Computed gap between filled and empty levels and defect formation energy for oxygen interstitials

We calculated the gap between filled and empty levels and defect formation energy of 10 oxygen interstitials with r2SCAN+D3(BJ)-ATM in the unnamed plane-wave code. The table collects the results.

| crystal | crystal structure | defect | gap between filled and empty levels (eV) | defect formation energy (eV) |
|---|---|---|---|---|
| CaF2 | fluorite | O interstitial, cell of 25 atoms | 4.29 | 3.391 |
| ScInSiGeO7 | P1 | O interstitial, cell of 34 atoms | 3.53 | 1.534 |
| GeO2 | P3_221 | O interstitial, cell of 28 atoms | 3.31 | 2.016 |
| Sr3GeO5 | P-43m | O interstitial, cell of 37 atoms | 3.06 | −0.242 |
| Ga4CdO7 | C2/c | O interstitial, cell of 25 atoms | 2.71 | 1.654 |
| Be4CdSe2S3 | R3m | O interstitial, cell of 41 atoms | 2.19 | −0.222 |
| Zn5Cd2Se2S5 | R3m | O interstitial, cell of 43 atoms | 1.77 | 0.325 |
| PtSnSe2S2 | P3m1 | O interstitial, cell of 25 atoms | 0.68 | −0.838 |
| Hf5Se9S | P3m1 | O interstitial, cell of 46 atoms | 0.48 | −1.628 |
| CdO | P4_2/mnm | O interstitial, cell of 33 atoms | 0.37 | 0.889 |

In general, the defect formation energy is higher for crystals whose gap between filled and empty levels is larger. Compared with the O interstitial in CdO, the O interstitial in Sr3GeO5 has the larger gap between filled and empty levels (3.06 eV against 0.37 eV), yet its defect formation energy is lower, at −0.242 eV against 0.889 eV. The mean gap between filled and empty levels is 1.28 eV for the 4 crystals that contain selenium and 2.88 eV for the others. Of all entries, the O interstitial in CaF2 has the largest gap between filled and empty levels and the O interstitial in CdO the smallest gap between filled and empty levels, with 4.29 eV and 0.37 eV. The defects are neutral, and their energies refer to atoms exchanged with the pure elements.